Density and volume per atom of crystals of space group I4/mcm

The table below gives the calculated density and volume per atom of 9 crystals of space group I4/mcm, obtained with SevenNet-0 in SevenNet 0.13.0. The mean atomic mass column is derived from the formula and is not a result of the runs.

\begin{tabular}{lrrr}
\hline
crystal & density (g/cm³) & mean atomic mass (u) & volume per atom (Å³) \\
\hline
RbBa4Sb3O & 4.9 & 112.90 & 38.4 \\
Na2Au & 5.2 & 80.98 & 25.9 \\
Cs3CoBr5 & 3.8 & 95.24 & 41.5 \\
CuIr2 & 17.5 & 149.33 & 14.2 \\
In2Ni & 8.2 & 96.11 & 19.5 \\
LaScO3 & 5.7 & 46.37 & 13.4 \\
LaTiO3 & 6.3 & 46.95 & 12.4 \\
SrS2 & 3.4 & 50.58 & 24.4 \\
In2Co & 8.4 & 96.19 & 19.1 \\
\hline
\end{tabular}

Crystals with a higher density tend to have a smaller volume per atom. The tendency does not hold for RbBa4Sb3O against SrS2: the density is higher for RbBa4Sb3O (4.9 g/cm³ against 3.4 g/cm³), whereas its volume per atom is larger (38.4 Å³ against 24.4 Å³). RbBa4Sb3O is denser than SrS2 despite its larger volume per atom, because its atoms are heavier on average (112.90 u against 50.58 u). The tendency also fails for CuIr2 and LaTiO3, where CuIr2 has the higher density, at 17.5 g/cm³ against 6.3 g/cm³, while its volume per atom of 14.2 Å³ is larger than the 12.4 Å³ of LaTiO3. With a mean atomic mass of 149.33 u against 46.95 u for LaTiO3, CuIr2 ends up denser even though each atom occupies more room. CuIr2 has the highest density in the table (17.5 g/cm³), and SrS2 the lowest density (3.4 g/cm³).